I calculated the density, formation energy and mean nearest-neighbour distance of 19 crystals that contain silver with r2SCAN, running GPAW 26.7.0, and set out the values in the table below.

```
crystal         structure  density (g/cm³)  formation energy (eV/atom)  mean nearest-neighbour distance (Å)
Al3Cu2Ag             P2/m             6.10                     -0.0780                                 2.62
ZrAg            CsCl type             8.22                      0.0476                                 2.97
AgSn                 P3m1             8.46                      0.1907                                 2.97
Ag2PdH4            I4/mmm             7.24                      0.1628                                 1.85
InAg2            P6_3/mmc             9.59                     -0.0184                                 2.80
Ag3SBr               Fmm2             6.44                     -0.2796                                 2.55
Zn3Ag5               Amm2             9.50                     -0.0127                                 2.79
InAgSn2             P-6m2             7.38                      0.1176                                 2.88
CaAgGe              P-62m             5.70                     -0.4409                                 2.85
AgRe            CsCl type            15.69                      1.3012                                 2.72
Ba2Ag2CS            P-6m2             6.12                     -0.1839                                 2.72
Ag2GeS3            Cmc2_1             4.75                     -0.3104                                 2.31
TiAlAg           P6_3/mmc             6.13                     -0.1676                                 2.67
AgSbTeSe            I-4m2             7.01                     -0.0759                                 2.86
AlCu2Ag             F-43m             7.92                     -0.0548                                 2.61
Al12CuAgIr2          P3m1             5.67                     -0.2956                                 2.54
Cs2InAgF6           Fm-3m             5.39                     -2.6324                                 2.35
In6Ni2CuAg3Au3         R3            10.26                     -0.0838                                 2.69
In12CuAg2Au          Pmm2             7.93                     -0.0400                                 2.78
```

The highest formation energy in the table belongs to AgRe and the lowest to Cs2InAgF6. On the whole, crystals with a higher density also have a higher formation energy, although the rule is not without exceptions. A counterexample: In6Ni2CuAg3Au3 (density 10.26 g/cm³, formation energy -0.0838 eV/atom) and Ag2PdH4 (density 7.24 g/cm³, formation energy 0.1628 eV/atom). The density of In6Ni2CuAg3Au3 is higher, yet its formation energy is lower.